**Crystals of four elements and their calculated mean nearest-neighbour distance, elastic constant C44, transverse speed of sound and elastic constant C12**

Using MACE-MPA-0 in MACE, we obtain the mean nearest-neighbour distance, elastic constant C44, transverse speed of sound and elastic constant C12 of 17 crystals of four elements. The table below lists the results.

```
crystal             mean nearest-neighbour distance (Å)  C44 (GPa)  transverse speed of sound (km/s)  C12 (GPa)
Mn2AlGaPb2 (P4mm)                                2.7040      20.70                             1.556         19
Li2TaAsO6 (R3)                                   1.9056     127.48                             4.247         51
Sr2TiMoS6 (I4/m)                                 2.5395      21.83                             2.624         58
Ba2TaInO6 (P4/mmm)                               2.2061      72.28                             3.276         83
LiTi2BiO6 (P4/mmm)                               2.0899      60.98                             3.593         90
AlGaInN3 (P3m1)                                  1.9550      66.79                             3.817         98
MgZn8CdO10 (P3m1)                                2.0110      30.16                             2.609        100
SrCaCu2O4 (P4/mmm)                               2.1128      39.60                             3.510        122
LuIn2BiO6 (P-3m1)                                2.1745      62.02                             2.544        125
ZrTaSiN (R3m)                                    2.3228      63.48                             2.158        129
ZrTaPb2O6 (P4/mmm)                               2.2243      46.42                             2.499        131
Al4CoCuO8 (F-43m)                                1.9422     106.46                             4.219        143
BaHfGa2O6 (P4/mmm)                               2.0753      71.33                             3.096        152
AlGaB2N4 (P-42m)                                 1.7075     170.23                             5.622        180
HfSi2SnO8 (I-4)                                  1.7436      57.82                             3.527        184
ZrHfTi2N4 (P4mm)                                 2.1202     105.26                             4.054        207
MnCoIrGe (F-43m)                                 2.5790      95.87                             1.995        210
```

AlGaB2N4 has the highest transverse speed of sound in the table, 5.622 km/s, and Mn2AlGaPb2 has the lowest, 1.556 km/s. Where the mean nearest-neighbour distance is larger, the transverse speed of sound is mostly lower. ZrHfTi2N4 and MgZn8CdO10 go against this tendency: ZrHfTi2N4 has the larger mean nearest-neighbour distance (2.1202 Å against 2.0110 Å), yet its transverse speed of sound is higher (4.054 km/s against 2.609 km/s). Averaged over the 4 crystals that contain nitrogen, the transverse speed of sound is 3.913 km/s, compared with 3.023 km/s for the rest.